For 12 point defects in crystals that contain gallium, defect formation energy, outward shift of the neighbours and maximum shift of a host atom were calculated with MACE at the MACE-MPA-0 level, and the results are collected below.

```
crystal      crystal structure                                                                                       defect  defect formation energy (eV)  mean outward shift of neighbours (Å)  max. shift of a host atom (Å)
GaAl3N4                  Pm-3m                                          N vacancy (next to 4 Al and 2 Ga), cell of 31 atoms                         3.796                                   0.0                           0.66
Sc3Ga2InN6                  Cm                                                   Ga vacancy (site 2 of 2), cell of 23 atoms                         3.580                                   0.2                           0.27
AlGaPN                    Pmm2                                                                 Al vacancy, cell of 31 atoms                         3.194                                   0.4                           0.56
ZnGa4CdO8                F-43m                                                          Zn-on-Ga antisite, cell of 28 atoms                         2.345                                   0.1                           0.13
GaIn2P3                   P3m1  In-on-P antisite (next to 4 In), +0.5% biaxial strain in the (0001) plane, cell of 24 atoms                         1.982                                   0.2                           0.24
Ga4BSb2As3                 R3m                                             B-on-Ga antisite (site 1 of 4), cell of 40 atoms                         1.819                                  -0.3                           0.27
GaInSbAs                   R3m                                                                 In vacancy, cell of 27 atoms                         1.582                                  -0.3                           0.32
GaMo3                    Pm-3n                                                          Ga-on-Mo antisite, cell of 32 atoms                         0.406                                   0.0                           0.03
Al4Ga4As3P5                 Cm                                             As-on-P antisite (site 1 of 5), cell of 32 atoms                         0.181                                   0.1                           0.08
AlGa4InSb6                P3m1                                            Al-on-Ga antisite (site 3 of 4), cell of 36 atoms                        -0.022                                   0.0                           0.01
AlGaB2N4                  P3m1                                             Al-on-B antisite (4-fold site), cell of 32 atoms                        -0.799                                   0.2                           0.18
AlGaO3                      Cm                                            Al-on-Ga antisite (4-fold site), cell of 30 atoms                        -2.868                                  -0.1                           0.07
```

Where the defect formation energy is higher, the maximum shift of a host atom is usually larger too. For the Zn-on-Ga antisite in ZnGa4CdO8 and the In vacancy in GaInSbAs, things go the other way: the Zn-on-Ga antisite in ZnGa4CdO8 leads in defect formation energy with 2.345 eV against 1.582 eV, but its maximum shift of a host atom is smaller, at 0.13 Å compared with 0.32 Å. Taking the 4 crystals that contain nitrogen separately, their mean maximum shift of a host atom is 0.42 Å, and that of the others 0.14 Å.

Each defect is neutral, and its energy is for atoms exchanged with the pure elements.